### A table of maximum zone-centre phonon frequency without LO shift, volume per atom and minimum optical phonon frequency for crystals that contain niobium

Here we look at 8 crystals that contain niobium. For each of them the table gives the maximum zone-centre phonon frequency without LO shift, volume per atom and minimum optical phonon frequency, calculated with PBE in VASP.

```
crystal	structure	max. phonon at Γ, no LO shift (cm⁻¹)	volume per atom (Å³)	min. optical phonon at Γ (cm⁻¹)
NbAg3Se4	P-43m	273.9	30.55	40.71
NbMo	R-3m	221.7	17.32	169.57
Nb2Mo3	C2/m	242.7	16.59	146.63
NbMo2	CdI2 type	232.0	16.46	198.03
KLiTaNbO6	C2	749.0	14.30	60.71
Nb2N	CdI2 type	523.5	13.77	149.68
KScNb2O6	P4/mmm	757.1	12.82	-160.41
NbAlN2	P-3m1	686.8	9.78	207.00
```

Of all the crystals listed, NbAg3Se4 has the largest volume per atom, at 30.55 Å³. The smallest volume per atom belongs to NbAlN2, at 9.78 Å³. There is a tendency in the table for the volume per atom to be smaller where the maximum zone-centre phonon frequency without LO shift is higher. We should not read too much into this tendency. For NbAg3Se4 the maximum zone-centre phonon frequency without LO shift is 273.9 cm⁻¹ and for NbMo2 it is 232.0 cm⁻¹, so NbAg3Se4 has the higher maximum zone-centre phonon frequency without LO shift. Its volume per atom, however, is larger, at 30.55 Å³ against 16.46 Å³. The phonon frequencies below follow the usual convention: imaginary frequencies are written as negative numbers. Any negative value therefore tells us that this form of the structure is not stable.